For 12 crystals of space group Pm, the minimum optical phonon frequency, Young's modulus, bulk modulus and maximum zone-centre phonon frequency without LO shift were calculated with MACE-MPA-0 in MACE and collected in the table below.

| crystal | min. optical phonon at Γ (cm⁻¹) | Young's modulus (GPa) | bulk modulus (GPa) | max. phonon at Γ, no LO shift (cm⁻¹) |
|---|---|---|---|---|
| Ni6PdPtSi8 | 74 | 180.12 | 161 | 388 |
| Si5SnC6 | 131 | 321.84 | 191 | 837 |
| GeSn6C | 33 | 36.70 | 40 | 463 |
| Pt8Si7Ge | 19 | 169.75 | 187 | 369 |
| NiIrSi2 | 83 | 207.26 | 178 | 415 |
| ZnSiH2O4 | 143 | 189.68 | 108 | 2713 |
| CuSiH2O4 | 134 | 135.20 | 77 | 2691 |
| Mg3Zn5Te8 | 39 | 45.81 | 42 | 257 |
| W2Mo2Si7Ge | 123 | 444.42 | 265 | 391 |
| ZrPd3Si2Ge2 | 72 | 78.45 | 104 | 276 |
| Ti2NiWSi4 | 102 | 168.18 | 180 | 422 |
| Mn3RuO8 | 44 | 113.61 | 89 | 522 |

- No crystal in the table exceeded W2Mo2Si7Ge in Young's modulus, which came to 444.42 GPa, and none fell below GeSn6C, at 36.70 GPa.
- The table showed a tendency for crystals of higher bulk modulus to have a higher Young's modulus.
- An exception was Ti2NiWSi4: its bulk modulus of 180 GPa was higher than the 108 GPa of ZnSiH2O4, yet its Young's modulus, 168.18 GPa, was lower than that of ZnSiH2O4, 189.68 GPa.
- A mean Young's modulus of 210.54 GPa was found for the 9 crystals that contain silicon, compared with 65.37 GPa for the remainder.